Calculated substitution energy, change in volume per atom and distance to the site's neighbours for point defects in crystals that contain aluminium

The table below lists the substitution energy, change in volume per atom and distance to the site's neighbours of 11 point defects in crystals that contain aluminium. All values were calculated with SevenNet-0 in SevenNet.

| crystal | crystal structure | defect | substitution energy (eV) | change in volume (%) | mean distance to neighbours (Å) |
|---|---|---|---|---|---|
| LaAlO3 | I4/mcm | Hg-doped, cell of 40 atoms | 9.827 | 5.6 | 2.21 |
| TaNbAl2O8 | Cm | Cd-doped, cell of 36 atoms | 6.838 | 4.8 | 2.23 |
| Al4Ni3Pt | P4/mmm | Cu-doped, cell of 32 atoms | 0.696 | 1.8 | 2.56 |
| SrAl2GaAs | P3m1 | Cd-doped, cell of 30 atoms | 0.829 | 1.2 | 2.70 |
| Al2AsP | P-3m1 | Sn-doped, cell of 48 atoms | 1.213 | 1.2 | 2.77 |
| AlB2 | P6/mmm | Ge-doped, cell of 24 atoms | 2.581 | 1.1 | 2.42 |
| AlIn3B2Sb6 | C222 | Sn-doped, cell of 24 atoms | 0.303 | 0.1 | 2.31 |
| Al6O | R-3m | F-doped, cell of 28 atoms | 1.294 | 0.1 | 1.90 |
| LaAl3Au | I4mm | Zn-doped, cell of 25 atoms | 0.285 | −0.1 | 2.66 |
| Al3AsP2 | Cm | Se-doped, cell of 24 atoms | −0.557 | −0.4 | 2.50 |
| Al2GaCo2 | P3m1 | Si-doped, cell of 30 atoms | −0.191 | −0.9 | 2.35 |

- Crystals with a larger change in volume per atom tended to have a higher substitution energy as well.
- An exception to this was Cu-doped Al4Ni3Pt: its change in volume per atom (1.8 %) was larger than that of Ge-doped AlB2 (1.1 %), but its substitution energy (0.696 eV) was lower than that of Ge-doped AlB2 (2.581 eV).
- Averaged over the 3 crystals that contain oxygen, the substitution energy was 5.986 eV. For the other crystals it was 0.645 eV.